The table gives maximum atomic spin moment and gap between filled and empty levels for 14 point defects in crystals that contain gallium, calculated with HSE06@PBE in GPAW. Before these calculations, each structure was relaxed using PBEsol.

| crystal | crystal structure | defect | max. spin moment of an atom (μB) | gap between filled and empty levels (eV) |
|---|---|---|---|---|
| Al5GaN6 | P31m | N vacancy (site 3 of 3), cell of 35 atoms | 0.135 | 0.709 |
| Al7GaN8 | Cm | Al vacancy (site 2 of 7), cell of 31 atoms | 0.169 | 0.734 |
| GaF3 | R-3c | F interstitial, cell of 33 atoms | 0.535 | 4.544 |
| Al2GaInO6 | Cm | P-doped, cell of 30 atoms | 0.240 | 1.118 |
| Ga2O3 | C2/m | 5.56% N | 0.299 | 3.177 |
| AlGaO3 | P2_1 | 8.33% N | 0.287 | 2.807 |
| Mg3GaInO6 | R3m | N-doped, cell of 33 atoms | 0.255 | 1.977 |
| Ga4SiSnO10 | Amm2 | 10% N | 0.286 | 1.710 |
| GaAl3N4 | Pm | N interstitial, cell of 33 atoms | 0.215 | 1.880 |
| GaInSeS | – | As-doped, sheet, cell of 36 atoms | 0.191 | 0.817 |
| GaInN2 | Pmc2_1 | Ga vacancy, cell of 31 atoms | 0.233 | 0.475 |
| Al3GaO6 | R3 | N-doped, cell of 40 atoms | 0.265 | 2.717 |
| Al2GaB3N6 | Cm | N vacancy (next to 2 Al and 2 B), cell of 35 atoms | 0.078 | 1.146 |
| GaInAg2Se4 | C2 | Se-on-In antisite, +2.4% biaxial strain in the (110) plane, cell of 32 atoms | 0.122 | 0.523 |

A larger gap between filled and empty levels tends to go with a larger maximum atomic spin moment, though not in every case. One exception: the N vacancy in Al2GaB3N6 has a larger gap between filled and empty levels than the Ga vacancy in GaInN2, 1.146 eV against 0.475 eV, but a smaller maximum atomic spin moment, 0.078 μB against 0.233 μB. Among the crystals, the 5 that contain nitrogen average 0.166 μB in maximum atomic spin moment. The others average 0.276 μB.